Calculated ionisation energy, electron affinity and minimum direct gap of films with (11-20) faces that contain silicon

We calculated the ionisation energy, electron affinity and minimum direct gap of 14 films with (11-20) faces that contain silicon with PBE, using VASP, and collected the results in the table.

```
crystal,crystal structure,film,ionisation energy (eV),electron affinity (eV),minimum direct gap (eV)
Si3Ge2Sn(11-20),P3m1,"8.1 Å, H-capped",4.60,3.43,1.17
ZnSiN2(11-20),P3m1,13.8 Å,4.94,4.09,0.85
SiPb(11-20),wurtzite,8.8 Å,4.60,4.26,0.61
SiSn3(11-20),R3m,"6.7 Å, H-capped",4.74,3.75,1.23
SiGe(11-20),P3m1,"6.0 Å, H-capped",4.76,3.25,1.51
SiSn(11-20),R-3m,"4.2 Å, H-capped",5.06,3.32,1.80
TiSiC2(11-20),P3m1,4.9 Å,4.20,3.81,0.50
Si6GeC(11-20),P3m1,9.2 Å,4.93,4.51,0.61
Si2GeSnC2(11-20),P3m1,7.1 Å,4.35,4.20,0.15
Si3SnC4(11-20),P3m1,8.1 Å,4.95,4.66,0.33
SiGe3(11-20),P3m1,"10.0 Å, H-capped",4.57,3.45,1.23
SiGe2C(11-20),P3m1,7.2 Å,4.71,4.50,0.56
SiGe5(11-20),P3m1,"8.1 Å, H-capped",4.53,3.50,1.26
Si(11-20),R-3,"16.5 Å, H-capped",4.39,4.10,0.39
```

The minimum direct gap ranges from 0.15 eV for Si2GeSnC2(11-20) up to 1.80 eV for SiSn(11-20). There is a clear tendency in the table. Crystals whose minimum direct gap is larger usually have an electron affinity that is smaller.

An exception is Si6GeC(11-20): its minimum direct gap is larger than that of Si(11-20) (0.61 eV against 0.39 eV), yet its electron affinity is larger (4.51 eV against 4.10 eV). The same happens with SiPb(11-20) and TiSiC2(11-20): the minimum direct gap of SiPb(11-20) is larger (0.61 eV against 0.50 eV), but its electron affinity of 4.26 eV is larger than the 3.81 eV of TiSiC2(11-20).